### Electron affinity, minimum direct gap and ionisation energy of films that contain gallium

Below are 9 films that contain gallium. For each, electron affinity, minimum direct gap and ionisation energy were computed with PBEsol+D3(BJ) in GPAW 26.7.0. The geometries come from an earlier relaxation with PBEsol.

\begin{tabular}{lrrrrr}
\hline
crystal & crystal structure & film & electron affinity (eV) & minimum direct gap (eV) & ionisation energy (eV) \\
\hline
AlGaSbAs(11-20) & R3m & 8.4 Å & 4.1 & 1.0 & 4.933 \\
Ga3Sb2P(10-10) & – & 11 Å, P at the surface & 4.5 & 0.4 & 4.914 \\
AlGa3O6(100) & – & 12 Å, Al at the surface & 4.2 & 2.6 & 6.805 \\
AlGaSbP(11-20) & P3m1 & 4.1 Å & 3.9 & 1.7 & 5.487 \\
Al2GaAsP2(11-20) & P3m1 & 3.9 Å & 3.7 & 2.2 & 5.646 \\
GaCuSO(11-20) & P3m1 & 3.5 Å & 3.7 & 1.8 & 5.216 \\
AlGa2SbAs2(010) & Imm2 & 10.3 Å & 4.3 & 0.9 & 4.780 \\
Ga2AsP(11-20) & P3m1 & 7.8 Å & 3.8 & 1.8 & 5.328 \\
Ga3Sb2As(10-10) & – & 11 Å, As at the surface & 4.1 & 0.6 & 4.753 \\
\hline
\end{tabular}

The minimum direct gap of AlGa3O6(100) is the largest here, at 2.6 eV. That of Ga3Sb2P(10-10) is the smallest, at 0.4 eV. Sort the rows by minimum direct gap, and the ionisation energy mostly rises along with it. Exceptions exist. Take GaCuSO(11-20): its minimum direct gap, 1.8 eV, is larger than that of AlGaSbP(11-20), 1.7 eV. Yet its ionisation energy, 5.216 eV, is lower than that of AlGaSbP(11-20), 5.487 eV. The 5 crystals that contain antimony have a mean minimum direct gap of 0.9 eV. The others average 2.1 eV.